This entry lists 16 crystals of space group R3m together with their volume per atom and density, which I obtained from PBE+D3 calculations in CP2K. The mean atomic mass is not a result of the calculations. It follows directly from the formula.

| crystal | volume per atom (Å³) | mean atomic mass (u) | density (g/cm³) |
|---|---|---|---|
| HgPbS2 | 24.0 | 118.0 | 8.161 |
| Hg2TeSe | 32.6 | 151.9 | 7.730 |
| HgPbSe2 | 32.3 | 141.4 | 7.268 |
| HgPbTe2 | 38.5 | 165.7 | 7.146 |
| BiSbSe3 | 28.2 | 113.5 | 6.694 |
| HgCdSe2 | 29.2 | 117.7 | 6.690 |
| BiSb3Se6 | 27.7 | 104.8 | 6.276 |
| Cd5Hg3SeS7 | 26.0 | 91.7 | 5.852 |
| Al2In3BiAs4 | 28.5 | 90.7 | 5.289 |
| Ga6InSb5P2 | 27.9 | 86.0 | 5.117 |
| In5AsP4 | 26.7 | 77.3 | 4.804 |
| Al5Sb4P | 27.8 | 65.3 | 3.905 |
| LiSiGe | 18.5 | 35.9 | 3.222 |
| Al4PN3 | 12.4 | 22.6 | 3.021 |
| LiGaS2 | 19.7 | 35.2 | 2.962 |
| NaLiBrCl | 21.3 | 36.3 | 2.834 |

As a rule, a higher mean atomic mass goes with a larger volume per atom in this table. An exception I find is HgPbS2, whose mean atomic mass (118.0 u) is higher than that of Al2In3BiAs4 (90.7 u) while its volume per atom (24.0 Å³) is smaller than that of Al2In3BiAs4 (28.5 Å³). Cd5Hg3SeS7 and Al5Sb4P are another exception: Cd5Hg3SeS7 has the higher mean atomic mass (91.7 u against 65.3 u), yet its volume per atom is smaller (26.0 Å³ against 27.8 Å³). The volume per atom grows steadily along HgPbS2 24.0 Å³, HgPbSe2 32.3 Å³, HgPbTe2 38.5 Å³.